Calculations with HSEsol in the unnamed plane-wave code give the mean nearest-neighbour distance and density of states near the Fermi level of the 8 crystals of space group P4mm listed below. The mean atomic mass is not a calculated result. It follows directly from the formula.

```
crystal    mean nearest-neighbour distance (Å)  DOS within 0.2 eV of the Fermi level (states/eV per atom)  mean atomic mass (u)
Hf2Nb2CN3                                2.171                                                      0.268                    75
Al3NiCuPt                                2.531                                                      0.241                    66
Al3NiCuIr                                2.513                                                      0.134                    66
NiRuSi2                                  2.312                                                      0.210                    54
Zr2Nb2CN3                                2.181                                                      0.277                    53
Al3NiCuRu                                2.507                                                      0.268                    51
Nb2V2CN3                                 2.033                                                      0.526                    43
Ti2Nb2CN3                                2.102                                                      0.310                    42
```

The mean nearest-neighbour distance and the density of states near the Fermi level tend to move in opposite directions: a larger mean nearest-neighbour distance usually comes with a lower density of states near the Fermi level. Compare Al3NiCuPt with Al3NiCuIr: a larger mean nearest-neighbour distance for Al3NiCuPt (2.531 Å against 2.513 Å) comes with a higher density of states near the Fermi level (0.241 states/eV per atom against 0.134 states/eV per atom). Along Ti2Nb2CN3 2.102 Å, Zr2Nb2CN3 2.181 Å, Hf2Nb2CN3 2.171 Å, where a single element moves down its group, the mean nearest-neighbour distance follows no monotonic course. Of all entries, Al3NiCuPt shows the largest mean nearest-neighbour distance and Nb2V2CN3 the smallest mean nearest-neighbour distance. A calculated result does not mean that the crystal can be made. Some of these crystals are so far only on paper.